Using VASP at the G0W0@PBE level, we obtain the minimum direct gaps for 14 crystals that contain arsenic. The table below summarizes them. The crystal structures used here come from an earlier relaxation with PBEsol. We derive the mean atomic mass from the formula alone, not from the calculations.

```
crystal,structure,mean atomic mass (u),minimum direct gap (eV)
Al3InAs3P,Cm,56.4,2.1
NaLiAsPN4,I-4,24.0,6.2
AlIn2AsP2,I-4m2,65.6,1.6
Al4As3P,P-43m,45.5,1.9
Al2InAs3,P3m1,65.6,1.6
CaZnAsF,P4/nmm,49.8,1.9
AlB2AsP2,I-4m2,30.9,1.4
LiAsO3,R-3c,26.0,4.5
Al3SbAsP,Imm2,51.4,1.9
Al2GaInAs3P,Pm,61.8,1.8
Ga2In2AsP3,Pm,67.1,1.3
AlAsO4,I-4,27.7,7.7
LiMgAs,half-Heusler,35.4,2.7
YAlAsP,R3m,55.4,2.4
```

A higher mean atomic mass tends to go with a smaller minimum direct gap in this table. Al3InAs3P and AlB2AsP2 depart from the trend. With a mean atomic mass of 56.4 u, Al3InAs3P exceeds AlB2AsP2 (30.9 u), yet the minimum direct gap of Al3InAs3P, 2.1 eV, is larger than that of AlB2AsP2, 1.4 eV. For the minimum direct gap, AlAsO4 marks the upper end of the table at 7.7 eV, and Ga2In2AsP3 marks the lower end at 1.3 eV. For the 3 crystals that contain lithium, the minimum direct gap averages 4.5 eV. The remaining crystals average 2.3 eV.